# Density, mean nearest-neighbour distance and maximum zone-centre phonon frequency without LO shift of crystals that contain tin

For 12 crystals that contain tin I computed the density, mean nearest-neighbour distance and maximum zone-centre phonon frequency without LO shift with PET-MAD-S 1.6. The calculations were carried out in UPET, and the table summarizes the results. I obtained the mean atomic mass from the chemical formula alone, not from the calculations.

| crystal | structure | mean atomic mass (u) | density (g/cm³) | mean nearest-neighbour distance (Å) | max. phonon at Γ, no LO shift (cm⁻¹) |
|---|---|---|---|---|---|
| SnPbSeS | R3m | 109 | 6.692 | 2.97 | 176.5 |
| Sn3TeS2 | P-3m1 | 91 | 5.585 | 2.97 | 185.7 |
| SnSb7 | R-3 | 121 | 6.644 | 2.95 | 126.9 |
| Cs2GeSnBr2Cl4 | I4/mmm | 76 | 3.766 | 2.92 | 242.5 |
| Li2CdSn | Heusler | 61 | 5.526 | 2.88 | 309.8 |
| Rh7Sn | Fm-3m | 105 | 12.170 | 2.73 | 245.9 |
| Si3GeSn2Sb8 | Pm | 98 | 5.128 | 2.66 | 361.8 |
| CuPd2Sn | P2_1/m | 99 | 10.582 | 2.64 | 207.0 |
| CdSnS2 | R3m | 74 | 4.182 | 2.59 | 276.7 |
| Ga2SnPbAs2P2 | Cm | 85 | 6.422 | 2.54 | 299.0 |
| SiGe2Sn | Pmm2 | 73 | 4.836 | 2.49 | 358.4 |
| WSnO5 | I4mm | 55 | 4.923 | 1.85 | 1033.3 |

As a rule, though not without exception, a crystal with a higher maximum zone-centre phonon frequency without LO shift has a smaller mean nearest-neighbour distance here. I find a departure from this tendency in Li2CdSn and CuPd2Sn. The maximum zone-centre phonon frequency without LO shift is 309.8 cm⁻¹ for Li2CdSn and 207.0 cm⁻¹ for CuPd2Sn, so it is higher for Li2CdSn, yet the mean nearest-neighbour distance of Li2CdSn, 2.88 Å, is larger than the 2.64 Å of CuPd2Sn. The comparison of Si3GeSn2Sb8 with Ga2SnPbAs2P2 runs against the tendency too: the maximum zone-centre phonon frequency without LO shift is higher for Si3GeSn2Sb8 (361.8 cm⁻¹) than for Ga2SnPbAs2P2 (299.0 cm⁻¹), but the mean nearest-neighbour distance of Si3GeSn2Sb8 (2.66 Å) is larger than the 2.54 Å I calculate for Ga2SnPbAs2P2.